Table of densities of states near the Fermi level, calculated with LDA in CP2K, covering 11 crystals of three elements. These calculations use geometries relaxed earlier with rev-vdW-DF2. Unlike the other columns, the mean atomic mass follows from the formula alone.

```
crystal             DOS within 0.2 eV of the Fermi level (states/eV per atom)  mean atomic mass (u)
NiPb2N2 (I4/mmm)                                                         0.69                100.22
CoNiO4 (Amm2)                                                            0.66                 30.27
Mn2SbP2 (P6_3/mmc)                                                       0.57                 58.72
MnNiTe2 (R3m)                                                            0.47                 92.21
MnPSe3 (C2/m)                                                            0.36                 64.56
AlBAs2 (P3m1)                                                            0.31                 46.91
CuGeO2 (P4/nmm)                                                          0.27                 42.04
ScB2N3 (Fmm2)                                                            0.26                 18.10
B2SbN (P3m1)                                                             0.24                 39.35
Si4GeC3 (P3m1)                                                           0.22                 27.63
ScBN2 (C2/m)                                                             0.13                 20.95
```

NiPb2N2 has the highest density of states near the Fermi level, at 0.69 states/eV per atom. ScBN2 has the lowest, at 0.13 states/eV per atom. The density of states near the Fermi level broadly follows the mean atomic mass: a higher mean atomic mass usually comes with a higher density of states near the Fermi level. The trend fails for MnPSe3 and CoNiO4. Although the mean atomic mass of MnPSe3 is higher (64.56 u, against 30.27 u), its density of states near the Fermi level is lower, at 0.36 states/eV per atom against 0.66 states/eV per atom. Averaged over the 3 crystals that contain nickel, the density of states near the Fermi level is 0.61 states/eV per atom. The remaining crystals average 0.29 states/eV per atom.